### Product of resistivity and mean free path, density of states near the Fermi level and lattice parameter a of crystals of the CsCl type

This section reports calculated values of the product of resistivity and mean free path, density of states near the Fermi level and lattice parameter a for 13 crystals of the CsCl type. All calculations were carried out in VASP 6.6.1 at the PBE level.

```
crystal  resistivity × mean free path (×10⁻¹⁶ Ω m²)  DOS within 0.2 eV of the Fermi level (states/eV per atom)   a (Å)
AlIr                                          23.24                                                      0.248  3.0159
TiFe                                          20.41                                                      0.296  2.9515
ZrOs                                          18.19                                                      0.199  3.2820
ZrRu                                          17.07                                                      0.304  3.2697
YCu                                           11.57                                                      0.601  3.4810
LaAg                                          11.18                                                      1.103  3.8312
ScCu                                           9.91                                                      0.705  3.2620
CoSi                                           8.50                                                      0.830  2.7843
MgRh                                           7.93                                                      0.626  3.1212
BeNi                                           6.78                                                      0.498  2.6116
NbMo                                           6.45                                                      0.586  3.2273
TaW                                            6.24                                                      0.738  3.2432
NiMo                                           4.75                                                      1.584  2.9939
```

Of all crystals listed, NiMo shows the highest density of states near the Fermi level (1.584 states/eV per atom). At the other end of the range stands ZrOs, with 0.199 states/eV per atom. As a rule, though not without exceptions, a larger product of resistivity and mean free path is accompanied by a lower density of states near the Fermi level. A counterexample is provided by LaAg and NbMo. The former has the larger product of resistivity and mean free path, 11.18 ×10⁻¹⁶ Ω m² as opposed to 6.45 ×10⁻¹⁶ Ω m², but the higher density of states near the Fermi level, 1.103 states/eV per atom as opposed to 0.586 states/eV per atom. ScCu and BeNi also depart from the tendency. The product of resistivity and mean free path of ScCu is larger (9.91 ×10⁻¹⁶ Ω m² compared with 6.78 ×10⁻¹⁶ Ω m²), but its density of states near the Fermi level is higher, at 0.705 states/eV per atom against 0.498 states/eV per atom for BeNi.